### Values of gap between filled and empty levels and defect formation energy for a set of point defects in crystals that contain cadmium

We look at 7 point defects in crystals that contain cadmium in this table. The columns hold the gap between filled and empty levels and defect formation energy. Every value was calculated with the unnamed plane-wave code using HSE06.

| crystal | crystal structure | defect | gap between filled and empty levels (eV) | defect formation energy (eV) |
|---|---|---|---|---|
| Ga4CdO7 | C2/c | O interstitial, cell of 25 atoms | 3.70 | 1.941 |
| Mg3Cd3Te2S4 | Pm | Cd-on-Mg antisite (site 1 of 3), cell of 48 atoms | 1.80 | 1.315 |
| Zn3Cd4SeS6 | R3m | S vacancy (site 5 of 6), cell of 41 atoms | 1.65 | 4.053 |
| CdSiSnO5 | C2/c | Si vacancy, cell of 47 atoms | 0.87 | 13.477 |
| ZnCd4Te4Se | I-4m2 | Te-on-Cd antisite (next to 2 Se and 2 Te), cell of 30 atoms | 0.72 | 3.080 |
| Zn3CdHg3Te7 | R3m | Hg-on-Zn antisite (site 1 of 3), cell of 42 atoms | 0.69 | 0.590 |
| Al4CdP4Se | R3m | Al interstitial, cell of 41 atoms | 0.00 | 3.764 |

For the Si vacancy in CdSiSnO5 the defect formation energy is 13.477 eV. No crystal in the table goes above that. For the Hg-on-Zn antisite in Zn3CdHg3Te7 it is 0.590 eV, and none goes below. Look at the defect formation energy and gap between filled and empty levels columns side by side. No clear trend appears in this set. The mean defect formation energy is 1.662 eV for the 3 crystals that contain tellurium. It is 5.809 eV for the others in the table. Each defect is neutral. The energy counts atoms as taken from or given to the pure elements.